# Volume per atom and density of elemental crystals

What follows are the calculated volume per atom and density of 15 elemental crystals. The method was r2SCAN, and the program was VASP 6.6.1.

| crystal | structure | volume per atom (Å³) | density (g/cm³) |
|---|---|---|---|
| K | Pm-3n | 77.11 | 0.8 |
| I | diamond | 59.84 | 3.5 |
| Y | P6/mmm | 33.09 | 4.5 |
| Hg | C2/m | 27.84 | 12.0 |
| Cl | Pm-3m | 22.88 | 2.6 |
| Hf | bcc | 22.07 | 13.4 |
| Zn | I4_1/amd | 16.49 | 6.6 |
| W | P6/mmm | 16.35 | 18.7 |
| Mo | fcc | 15.91 | 10.0 |
| P | Pm-3n | 14.57 | 3.5 |
| V | fcc | 13.77 | 6.1 |
| Cu | Pm-3m | 13.35 | 7.9 |
| O | P2/c | 11.90 | 2.2 |
| Co | R-3m | 11.39 | 8.6 |
| C | C2/m | 9.15 | 2.2 |

K has the largest volume per atom in the table. The smallest belongs to C. In this table, the volume per atom and the density show no clear relation. Density is mass per volume, counted atom by atom. The mean atomic mass in u, divided by the volume per atom in Å³, gives it. A factor of 1.6605 turns that into g/cm³.